**Net spin moment per atom, formation energy and volume per atom of crystals that contain phosphorus**

Below, the net spin moment per atom, formation energy and volume per atom of 13 crystals that contain phosphorus are shown. These values were obtained from PBE calculations in VASP.

```
crystal     structure  net moment per atom (μB)  formation energy (eV/atom)  volume per atom (Å³)
La6Fe6P17       I-43m                     0.171                      −0.775                 18.51
FeAgP           P-62m                     0.890                       0.351                 14.99
FeRh3AsP2        Pnma                     0.000                      −0.522                 14.02
Co3AuP6          R-3m                     0.000                      −0.190                 13.98
Fe3Ir3AsP2         Pm                     0.684                      −0.220                 13.32
Ca2Co7P4       Pmn2_1                     0.079                      −0.694                 13.06
Lu2Mn12P7          Pm                     0.231                      −0.725                 12.59
FeRuP            Amm2                     0.701                      −0.395                 12.52
FeCuP           P-62m                     0.631                      −0.070                 12.00
VFe2NiP2       Pmc2_1                     0.000                      −0.425                 11.85
Mn3NiP2        Pmc2_1                     0.000                      −0.538                 11.55
LiCuPO4           R-3                     0.000                      −1.731                 11.53
Li2Fe12P7         P-6                     0.469                      −0.535                 11.51
```

Between volume per atom and formation energy, no clear connection appears in this table.

With PBE, volumes usually come out slightly larger than measured, and densities slightly too low.